We report the lattice parameter c and Fermi velocity of 7 crystals of the WC type, calculated at the LDA level with VASP 6.6.1.

```
crystal,c (Å),mean Fermi velocity (×10⁵ m/s)
MgZn,4.38,11.0
IrMo,4.42,5.9
ZrHf,5.03,3.0
CdS,3.35,4.4
WN,2.87,7.4
WP,3.18,6.9
TiAl,4.59,3.0
```

The data show a tendency for lattice parameter c to be smaller where Fermi velocity is higher. For MgZn and WP, the trend is reversed: 11.0 ×10⁵ m/s against 6.9 ×10⁵ m/s in Fermi velocity, but 4.38 Å against 3.18 Å in lattice parameter c, so the lattice parameter c of MgZn is larger. The largest lattice parameter c in the table belongs to ZrHf (5.03 Å), the smallest to WN (2.87 Å).